### Iron vacancies: maximum shift of a host atom and maximum atomic spin moment

Listed here are 8 iron vacancies with their maximum shift of a host atom and maximum atomic spin moment, calculated with PBE in Quantum ESPRESSO 7.5.

| crystal | crystal structure | defect | max. shift of a host atom (Å) | max. spin moment of an atom (μB) |
|---|---|---|---|---|
| FeS2 | Pa-3 | Fe vacancy, cell of 23 atoms | 0.07 | 0.299 |
| FeNi | R-3m | Fe vacancy, cell of 31 atoms | 0.04 | 2.648 |
| Fe7Co | Im-3m | Fe vacancy (next to 8 Fe), cell of 31 atoms | 0.09 | 2.683 |
| FeCo | CsCl type | Fe vacancy, cell of 31 atoms | 0.03 | 2.841 |
| Fe6NiPt | P4/mmm | Fe vacancy (next to 10 Fe and 4 Pt), cell of 31 atoms | 0.05 | 2.927 |
| FeAl2O4 | spinel | Fe vacancy, cell of 27 atoms | 0.09 | 3.531 |
| BiFeO3 | R3c | Fe vacancy, cell of 29 atoms | 0.29 | 3.548 |
| ZrFe2PbO6 | R3 | Fe vacancy (site 2 of 2), cell of 29 atoms | 0.45 | 3.560 |

Crystals with a larger maximum shift of a host atom mostly have a larger maximum atomic spin moment as well. The Fe vacancy in FeS2 and the Fe vacancy in FeCo go against this tendency. The maximum shift of a host atom of the Fe vacancy in FeS2 is larger (0.07 Å against 0.03 Å), yet its maximum atomic spin moment is smaller (0.299 μB against 2.841 μB).